We use SIESTA to calculate, with RPBE, the densities of states near the Fermi level of 15 crystals of four elements. The table collects the results. All structures here are relaxed beforehand with PBEsol. Unlike the other columns, the mean atomic mass is not a calculated result but follows from the formula.

\begin{tabular}{lrr}
\hline
crystal & DOS within 0.2 eV of the Fermi level (states/eV per atom) & mean atomic mass (u) \\
\hline
CdSnSbBr (Pmmn) & 0.263 & 108 \\
CdSnSbCl (Pmmn) & 0.242 & 97 \\
La2TiCuSe6 (Fm-3m) & 0.341 & 86 \\
MnAlFePt (F-43m) & 0.589 & 83 \\
Ba2CdHgO4 (P4/mmm) & 0.100 & 81 \\
Sr2NiMoSe6 (Fm-3m) & 0.779 & 80 \\
CsGaRe2O6 (P4/mmm) & 0.559 & 67 \\
TaSi2Ge2C (P3m1) & 0.330 & 66 \\
AlRuBi2O6 (R-3) & 0.432 & 64 \\
KLaIrO4 (I4mm) & 0.528 & 62 \\
YFeNiSi2 (I-4m2) & 0.600 & 52 \\
HfVN2F2 (Pm) & 0.386 & 49 \\
Sr2TiRuO6 (P4/mmm) & 0.360 & 42 \\
Zn2AgH3O (P4/mmm) & 0.102 & 37 \\
Al2CdSiO6 (P-6m2) & 0.057 & 29 \\
\hline
\end{tabular}

Sr2NiMoSe6 has the highest density of states near the Fermi level in the table, 0.779 states/eV per atom, and Al2CdSiO6 has the lowest density of states near the Fermi level, 0.057 states/eV per atom. Here the density of states near the Fermi level gives no clear guide to the mean atomic mass. Compare Ba2CdHgO4 and Zn2AgH3O. Their density of states near the Fermi level nearly matches (0.100 states/eV per atom, 0.102 states/eV per atom), while the mean atomic mass clearly differs (81 u, 37 u). If we take the 4 crystals that contain cadmium, their density of states near the Fermi level averages 0.166 states/eV per atom. The rest average 0.455 states/eV per atom.